# Density of states near the Fermi level and work function across films that contain tin

Below are the density of states near the Fermi level and work function of 7 films that contain tin. None of these numbers are measured. They come from PBE calculations done in Quantum ESPRESSO 7.5.

| crystal | crystal structure | film | DOS within 0.2 eV of the Fermi level (states/eV per atom) | work function (eV) |
|---|---|---|---|---|
| Ni3Sn(0001) | P6_3/mmc | 4.3 Å | 1.459 | 4.66 |
| BaSn(100) | Cmcm | 10.7 Å | 0.956 | 2.88 |
| Ga2Ni3Sn2(001) | C2/m | 4.9 Å | 0.657 | 4.28 |
| NiCu2Sn(001) | Cmcm | 6.5 Å | 0.570 | 4.55 |
| Zn2Ga9Sn(010) | – | 8 Å, Zn at the surface | 0.424 | 4.19 |
| CuAuSn(001) | – | 13 Å, Sn at the surface | 0.337 | 4.50 |
| Sn3H(111) | – | 12 Å, H-capped, H at the surface | 0.030 | 4.64 |

Comparing the work function with the density of states near the Fermi level across the table, no obvious trend shows up. Compare Ni3Sn(0001) with Sn3H(111): the work function is 4.66 eV versus 4.64 eV, nearly equal, but the density of states near the Fermi level is 1.459 states/eV per atom versus 0.030 states/eV per atom.